The table lists elastic constant C12, Young's modulus and elastic constant C13 for 16 crystals that contain nickel, calculated with PET-OMat-S in UPET.

```
crystal,structure,C12 (GPa),Young's modulus (GPa),C13 (GPa)
NiIr3Si4,R3,180.27,166.3,163.30
NiIr,P4/mmm,176.39,322.2,213.85
Ni3IrSi4,R3,176.06,135.9,154.68
NiAgIr2,P3m1,171.26,199.9,126.75
NiAgRh2,I4/mmm,164.71,163.4,139.95
Al2Ni2CuPt,P4mm,157.54,135.4,158.80
FeCo2Ni,P4/mmm,150.41,214.1,144.35
MnFeNi3Pt3,P-4m2,147.99,220.3,138.42
NiPd,WC type,142.59,149.7,130.20
Co3Ni2Pd2,R3m,133.57,213.2,107.69
Co3NiSi3Ge,R3,128.70,232.6,126.45
Fe2Ni2Pd5Si,P4/mmm,102.17,149.5,137.30
Mn2NiCu,R3m,101.97,230.4,82.50
InNi2Cu,P-6m2,99.34,111.1,70.10
Ti2AlNi2Sb,R3m,68.05,180.7,71.14
NaFeNiAs2,I-4m2,45.55,52.2,37.78
```

As elastic constant C12 rises, elastic constant C13 mostly rises too. NiAgIr2 and FeCo2Ni break the pattern. The elastic constant C12 of NiAgIr2 is higher (171.26 GPa against 150.41 GPa), but its elastic constant C13 is lower (126.75 GPa against 144.35 GPa).